Calculated elastic constant C13 and Poisson's ratio are given here for 11 crystals that contain tellurium. The method is PBEsol, and the program is VASP 6.6.1.

```
crystal             C13 (GPa)  Poisson's ratio
B2TeC (I-42d)          110.63             0.18
InTlTe2 (I4/mcm)        16.73             0.26
SrTe2 (I4/mcm)          20.65             0.26
Ga3CuP2Te2 (P-4m2)      52.41             0.28
Cd4Te3Se (P4/mmm)       35.92             0.32
LiAgB2Te4 (I-4)         47.26             0.32
MgZnTe2 (P3m1)          27.21             0.34
CdTe (R3m)              28.05             0.35
NiTe (NiAs type)        82.10             0.35
TlAgHg2Te4 (I-42m)      36.31             0.35
Be2Cd3TeS4 (I-4m2)      56.53             0.37
```

The Poisson's ratio ranges from 0.18 for B2TeC to 0.37 for Be2Cd3TeS4. Sorting the table by the elastic constant C13 does not bring the Poisson's ratios into any clear order. Averaged over the 3 crystals that contain cadmium, the Poisson's ratio is 0.35. Averaged over the others, it is 0.29.